The ionisation energy and minimum direct gap of films that contain antimony

Calculations with WC in GPAW 26.7.0 provide the ionisation energy and minimum direct gap of the 12 films that contain antimony gathered in the table below. All structures had first been relaxed with PBEsol, and the present calculations were carried out on these relaxed structures.

| crystal | crystal structure | film | ionisation energy (eV) | minimum direct gap (eV) |
|---|---|---|---|---|
| Sb4Te5Se(010) | C2/m | 8.5 Å | 4.77 | 0.7 |
| AlSb(11-20) | wurtzite | 8.7 Å | 4.96 | 1.3 |
| Ga3SbAsP(010) | Imm2 | 8.1 Å | 4.60 | 0.6 |
| BiSb(11-20) | R3m | 6.7 Å | 4.53 | 0.3 |
| InSb(110) | zinc blende | 9.2 Å | 4.47 | 0.9 |
| GaInSb2(11-20) | P3m1 | 6.7 Å | 4.81 | 0.9 |
| SrCd2SbAs(11-20) | – | 9 Å, As at the surface | 3.76 | 0.5 |
| Ga3InSbAs3(010) | Cm | 8.3 Å | 4.90 | 1.1 |
| Sb4Te3Se3(010) | C2/m | 4.1 Å | 4.63 | 1.4 |
| Al2SbP(11-20) | R3m | 4.1 Å | 5.42 | 1.9 |
| AlIn2Sb3(100) | I-4m2 | 4.5 Å | 4.74 | 1.1 |
| In3SbAsP(010) | Imm2 | 10.9 Å | 4.58 | 0.5 |

- The minimum direct gap broadly follows the ionisation energy, so that crystals whose ionisation energy is higher tend to have a minimum direct gap that is larger too.
- The tendency does not hold everywhere. Compared with Sb4Te3Se3(010), GaInSb2(11-20) has the higher ionisation energy (4.81 eV against 4.63 eV) but a minimum direct gap that is smaller, 0.9 eV against 1.4 eV.
- A mean minimum direct gap of 1.4 eV is found for the 3 crystals that contain aluminium, and of 0.8 eV for the rest.
- The minimum direct gaps range from 0.3 eV for BiSb(11-20) up to 1.9 eV for Al2SbP(11-20).
- Although the ionisation energy of Ga3SbAsP(010) (4.60 eV) is close to that of Sb4Te3Se3(010) (4.63 eV), the two are clearly apart in minimum direct gap, with 0.6 eV against 1.4 eV.